The volume per atom, density and band gap of crystals of space group P-62m from calculation

This table holds calculated volume per atom, density and band gap for 13 crystals of space group P-62m. The calculations used PBE and were run in ABINIT. Unlike the other columns, the mean atomic mass follows from the formula alone and needs no calculation.

| crystal | mean atomic mass (u) | volume per atom (Å³) | density (g/cm³) | band gap (eV) |
|---|---|---|---|---|
| Pt2Si | 139.4 | 14.87 | 15.57 | 0.000 |
| BaI2 | 130.4 | 43.05 | 5.03 | 3.076 |
| BaBr2 | 99.0 | 34.85 | 4.72 | 3.885 |
| Ta2RuN3 | 84.2 | 11.18 | 12.50 | 0.000 |
| Ta2MoN3 | 83.3 | 11.32 | 12.22 | 0.000 |
| Ta2NbN3 | 82.8 | 11.51 | 11.94 | 0.000 |
| Ta2VN3 | 75.8 | 10.96 | 11.49 | 0.000 |
| BaCl2 | 69.4 | 29.95 | 3.85 | 4.620 |
| Sc3CuTe2S3 | 61.1 | 33.20 | 3.06 | 0.902 |
| Sc3CuSe2S3 | 50.3 | 29.68 | 2.81 | 1.351 |
| BaH2 | 46.4 | 18.33 | 4.21 | 3.102 |
| Ba2H3NO6 | 32.3 | 13.67 | 3.92 | 2.868 |
| Sr2H3NO6 | 24.0 | 11.60 | 3.44 | 2.914 |

Crystals with a larger band gap mostly have a larger volume per atom as well. Against this trend, BaCl2 has a volume per atom of 29.95 Å³, which is smaller than the 43.05 Å³ of BaI2, although its band gap of 4.620 eV is larger than the 3.076 eV of BaI2. BaH2 and Sc3CuTe2S3 likewise do not follow the tendency. With 3.102 eV against 0.902 eV, BaH2 has the larger band gap, while its volume per atom, 18.33 Å³, is smaller than the 33.20 Å³ of Sc3CuTe2S3. At the top of the volume per atom range is BaI2 with 43.05 Å³, and at the bottom is Ta2VN3 with 10.96 Å³. Crystals that contain nitrogen (6 of them) average 11.71 Å³ in volume per atom, while the others average 29.13 Å³.

With PBE, volumes usually come out slightly larger than measured ones, which makes the densities slightly too low.